This table contains 9 crystals that contain carbon. Their volumes per atom were computed with PBE in the unnamed plane-wave code. The mean atomic mass listed in the table is obtained from the formula alone.

| crystal | structure | volume per atom (Å³) | mean atomic mass (u) |
|---|---|---|---|
| Be2C3 | R-3m | 9.7 | 10.8 |
| CO2 | Pn-3m | 6.0 | 14.7 |
| AlC2 | I4/mmm | 9.5 | 17.0 |
| Cr2AlC | P6_3/mmc | 11.1 | 35.7 |
| Sn3C2 | P6/mmm | 20.8 | 76.0 |
| LuC | Amm2 | 15.4 | 93.5 |
| Pt2C | antifluorite | 13.4 | 134.1 |
| La2Hf3C | R-3m | 22.3 | 137.6 |
| Ta5C | P4/mmm | 18.2 | 152.8 |

The volume per atom ranges from 6.0 Å³ for CO2 to 22.3 Å³ for La2Hf3C. In most cases, the mean atomic mass is higher where the volume per atom is larger. The tendency is not followed by Sn3C2 and Pt2C. Although the volume per atom of Sn3C2 is larger (20.8 Å³ against 13.4 Å³), its mean atomic mass is lower than that of Pt2C (76.0 u against 134.1 u).